The table below lists the volume per atom, elastic constant C33, Young's modulus and elastic constant C11 of 15 crystals that contain nitrogen, all calculated with PET-MAD-S 1.6 in UPET 0.3.1.

| crystal | structure | volume per atom (Å³) | C33 (GPa) | Young's modulus (GPa) | C11 (GPa) |
|---|---|---|---|---|---|
| Li7Ag2N3 | R-3m | 11.58 | 246 | 94.83 | 109.7 |
| Al3AsPN | P3m1 | 17.61 | 222 | 118.78 | 143.8 |
| Nb2WCN2 | P3m1 | 10.82 | 685 | 484.71 | 510.8 |
| CaScAgN2 | R3m | 14.91 | 95 | 94.84 | 173.0 |
| Zr2Mo2C3N | R-3m | 11.57 | 395 | 290.63 | 438.1 |
| AlWCN | P3m1 | 11.72 | 519 | 239.78 | 371.1 |
| TiNb2CN2 | I4/mmm | 10.68 | 473 | 324.79 | 410.1 |
| Al3GaInN5 | R3m | 11.62 | 415 | 256.80 | 343.3 |
| Sn3N4 | P31c | 16.98 | 187 | 123.55 | 185.3 |
| HfTiN2 | P-6m2 | 10.52 | 574 | 447.21 | 511.5 |
| ScInBiN3 | I4mm | 13.73 | 103 | 176.03 | 319.1 |
| Zr3HfMo2N6 | P-3m1 | 11.63 | 529 | 365.75 | 394.2 |
| YGa2InN4 | P3m1 | 14.08 | 270 | 102.43 | 228.8 |
| AlGaIn2N4 | P3m1 | 13.17 | 329 | 199.33 | 270.8 |
| YSc2AlN4 | I4/mmm | 11.60 | 440 | 335.37 | 338.7 |

Of all the entries, HfTiN2 comes out with the highest elastic constant C11 (511.5 GPa) and Li7Ag2N3 with the lowest elastic constant C11 (109.7 GPa). Broadly speaking, crystals whose elastic constant C11 is higher mostly have a higher Young's modulus too. Comparing Zr2Mo2C3N and Zr3HfMo2N6 shows an exception. The elastic constant C11 is higher for Zr2Mo2C3N (438.1 GPa) than for Zr3HfMo2N6 (394.2 GPa). The Young's modulus, however, is lower for Zr2Mo2C3N (290.63 GPa) than for Zr3HfMo2N6 (365.75 GPa). The mean elastic constant C11 is 432.5 GPa for the 4 crystals that contain carbon and 274.4 GPa for all the others.